### Calculated mean nearest-neighbour distance and density of states near the Fermi level of films with (001) faces

For each of 14 films with (001) faces, we calculated the mean nearest-neighbour distance and density of states near the Fermi level with RPBE, using SIESTA 5.4.2, and the results are collected in the table below.

| crystal | crystal structure | film | mean nearest-neighbour distance (Å) | DOS within 0.2 eV of the Fermi level (states/eV per atom) |
|---|---|---|---|---|
| Ga3Au4Sn(001) | – | 13 Å, Sn at the surface | 2.7045 | 0.49 |
| GaAu(001) | – | 13 Å, Ga at the surface | 2.6808 | 0.36 |
| AlGa3Au4(001) | – | 13 Å, Al at the surface | 2.6578 | 0.34 |
| ZnGa3Au4(001) | – | 13 Å, Zn at the surface | 2.6531 | 0.34 |
| TiNiSi2(001) | Pmmn | 4.8 Å | 2.4036 | 0.61 |
| NiSi(001) | Pmmn | 14.0 Å | 2.3794 | 0.43 |
| ZrC(001) | – | 9 Å, Zr at the surface | 2.3137 | 0.16 |
| ZrHfC2(001) | – | 9 Å, Hf at the surface | 2.3020 | 0.16 |
| ZrN(001) | rock salt | 6.9 Å | 2.2469 | 0.31 |
| ZrNbC2(001) | – | 9 Å, Nb at the surface | 2.2021 | 0.21 |
| ZrTiC2(001) | – | 9 Å, Ti at the surface | 2.1934 | 0.16 |
| Ti7C2N5(001) | C2/m | 13.2 Å | 2.0563 | 0.35 |
| Ti2N(001) | rutile | 4.6 Å | 1.9807 | 1.08 |
| VO2(001) | P4_2/mnm | 7.1 Å | 1.8430 | 0.44 |

There is no obvious tendency connecting density of states near the Fermi level and mean nearest-neighbour distance in this table, so one cannot be used to guess the other. The mean nearest-neighbour distance is largest for Ga3Au4Sn(001) (2.7045 Å) and smallest for VO2(001) (1.8430 Å).